We use MACE with MACE-MPA-0 to calculate the transverse speed of sound, Poisson's ratio, density and elastic constant C11 of 14 crystals of space group P3m1. The table shows the results.

\begin{tabular}{lrrrr}
\hline
crystal & transverse speed of sound (km/s) & Poisson's ratio & density (g/cm³) & C11 (GPa) \\
\hline
Mg4SiGeO8 & 4.06 & 0.273 & 3.5 & 153.4 \\
TiNbVN3 & 4.30 & 0.296 & 6.7 & 428.9 \\
Ge2SnTeSe2 & 1.53 & 0.299 & 5.7 & 68.6 \\
TaCrMo2N4 & 4.02 & 0.303 & 10.0 & 543.6 \\
AlIn3N4 & 3.12 & 0.304 & 6.0 & 202.1 \\
Zn2TeSe & 2.03 & 0.306 & 5.2 & 79.7 \\
Ga2InBSb4 & 2.04 & 0.308 & 5.5 & 78.7 \\
GaB3As4 & 2.90 & 0.319 & 5.3 & 156.8 \\
HfNbCrN3 & 3.34 & 0.319 & 9.9 & 427.1 \\
Co3CuAg2 & 2.28 & 0.333 & 9.2 & 225.0 \\
Rb2KTa2NbO9 & 2.31 & 0.342 & 6.5 & 200.9 \\
Zn2Cd2TeS3 & 1.82 & 0.347 & 4.8 & 64.8 \\
ZnHg3Se2S2 & 1.37 & 0.366 & 6.8 & 57.0 \\
CaZnTeSe & 1.37 & 0.401 & 3.9 & 46.7 \\
\hline
\end{tabular}

Most crystals follow one pattern here: the higher the transverse speed of sound, the lower the Poisson's ratio. GaB3As4 does not follow this trend. Its transverse speed of sound is higher than that of Ge2SnTeSe2 (2.90 km/s against 1.53 km/s), but its Poisson's ratio is higher (0.319 against 0.299). Rb2KTa2NbO9 and Zn2TeSe also break the trend. The transverse speed of sound of Rb2KTa2NbO9 is higher (2.31 km/s versus 2.03 km/s), yet Rb2KTa2NbO9 has a higher Poisson's ratio, 0.342 against 0.306. At 0.401, the Poisson's ratio of CaZnTeSe is the highest Poisson's ratio in the table. The lowest Poisson's ratio belongs to Mg4SiGeO8, with 0.273.